Minimum direct gaps for crystals that contain oxygen

This table gives the minimum direct gaps of 15 crystals that contain oxygen. The values come from TASK calculations run in GPAW. A prior relaxation with PBEsol provided the structures for these calculations. Unlike the other columns, the mean atomic mass is fixed by the formula.

| crystal | minimum direct gap (eV) | mean atomic mass (u) |
|---|---|---|
| Te8O (C2) | 1.00 | 115.20 |
| Ba3TeO2 (I4/mmm) | 2.51 | 95.26 |
| HfO2 (P4_2/nmc) | 6.12 | 70.16 |
| Zr2HfSnO8 (I-42m) | 5.25 | 50.64 |
| HfSi2PbO8 (I-4m2) | 2.36 | 47.49 |
| BaSrTi2O6 (R3m) | 2.92 | 41.67 |
| ZrO2 (P4_2/nmc) | 5.34 | 41.07 |
| ZrO2 (I4_1/amd) | 5.41 | 41.07 |
| ZrO2 (P2_1/c) | 4.92 | 41.07 |
| Sr2ZrTiO6 (Pmm2) | 3.79 | 41.03 |
| ZrGeO4 (I-4m2) | 4.66 | 37.98 |
| ZrZn2SiO6 (R3) | 5.29 | 34.61 |
| Mg4ZnCdO6 (P-3m1) | 3.55 | 30.92 |
| MgZnO2 (P3m1) | 3.35 | 30.42 |
| Na2O (antifluorite) | 4.34 | 20.66 |

The largest value of the minimum direct gap is 6.12 eV, for HfO2. The smallest is 1.00 eV, for Te8O. No clear link between the mean atomic mass and the minimum direct gap appears in these data. BaSrTi2O6 and ZrO2 (P4_2/nmc) agree closely in mean atomic mass, with 41.67 u and 41.07 u. They differ clearly in minimum direct gap, with 2.92 eV and 5.34 eV.